The minimum direct gap, effective hole mass and effective electron mass given here for 11 crystals that contain aluminium were obtained by calculation, with PBEsol as the method and FLEUR as the code. These calculations start from structures relaxed in a preceding step with r2SCAN. No calculation is needed for the mean atomic mass, since it follows from the formula alone.

| crystal | minimum direct gap (eV) | mean atomic mass (u) | hole mass (mₑ) | electron mass (mₑ) |
|---|---|---|---|---|
| ScAlO3 (P4/mbm) | 2.25 | 24 | 0.683 | 0.774 |
| Sc2Al3InN6 (P-3m1) | 1.86 | 31 | 0.634 | 0.461 |
| Sc6AlInN8 (C2/m) | 0.54 | 33 | 0.363 | 0.288 |
| AlInO3 (Imma) | 1.92 | 38 | 1.546 | 0.277 |
| Zn2AlInO5 (P6_3/mmc) | 1.60 | 39 | 1.281 | 0.248 |
| AlCuSeS (Pmm2) | 1.00 | 50 | 0.420 | 0.171 |
| AlGaAsP (R3m) | 1.18 | 51 | 0.223 | 0.117 |
| Al2InAsP2 (P3m1) | 1.57 | 51 | 0.247 | 0.339 |
| AlAs (zinc blende) | 1.90 | 51 | 0.232 | 0.309 |
| Lu2ScAlO6 (C2/m) | 3.82 | 52 | 1.212 | 0.540 |
| InAlSb2 (R3m) | 0.31 | 96 | 0.060 | 0.027 |

Among all entries, AlInO3 shows the largest effective hole mass and InAlSb2 the smallest effective hole mass, with values of 1.546 mₑ and 0.060 mₑ respectively. As a broad tendency, the crystals with a larger minimum direct gap are also the ones with a larger effective hole mass, though not in every case. The comparison between AlAs and AlCuSeS departs from this pattern, since AlAs has the larger minimum direct gap, 1.90 eV against 1.00 eV, while its effective hole mass is smaller, 0.232 mₑ against 0.420 mₑ. With minimum direct gap values of 1.60 eV and 1.57 eV, Zn2AlInO5 and Al2InAsP2 are close in this respect, but their effective hole mass values of 1.281 mₑ and 0.247 mₑ set them clearly apart. The calculations say nothing about whether each of these crystals can be made, and a number of them exist only on paper.